**Effective hole mass, minimum direct gap and effective electron mass of crystals that contain silicon, calculated values**

I computed the effective hole mass, minimum direct gap and effective electron mass for 6 crystals that contain silicon with BLYP, using VASP, and collect the results in the following table. All structures were first relaxed with PBE, and I used them as they were. Unlike the other columns, the mean atomic mass comes from the formula and not from any calculation.

```
crystal        structure  mean atomic mass (u)  hole mass (mₑ)  minimum direct gap (eV)  electron mass (mₑ)
Ti3Si3N8             P-6                  24.3            1.81                    2.105                 1.3
Hf4SiGeSn2O16       Pmmm                  54.5            1.77                    1.953                 0.4
SiSn3O8             Cmmm                  42.7            1.62                    1.152                 0.2
Si3N4             P6_3/m                  20.0            1.09                    4.623                 0.5
Si3N4               P31c                  20.0            1.45                    4.929                 0.7
Hf3Si3N8             P-6                  52.3            3.17                    2.392                 0.5
```

In most cases, the crystal with the higher mean atomic mass also has the larger effective hole mass. Not every pair follows this. For Hf4SiGeSn2O16 the mean atomic mass is 54.5 u and for Ti3Si3N8 it is 24.3 u, so Hf4SiGeSn2O16 has the higher mean atomic mass, yet the effective hole mass of Hf4SiGeSn2O16, 1.77 mₑ, is smaller than that of Ti3Si3N8, 1.81 mₑ. In this table Hf3Si3N8 has the largest effective hole mass, 3.17 mₑ, and Si3N4 (P6_3/m) the smallest, 1.09 mₑ.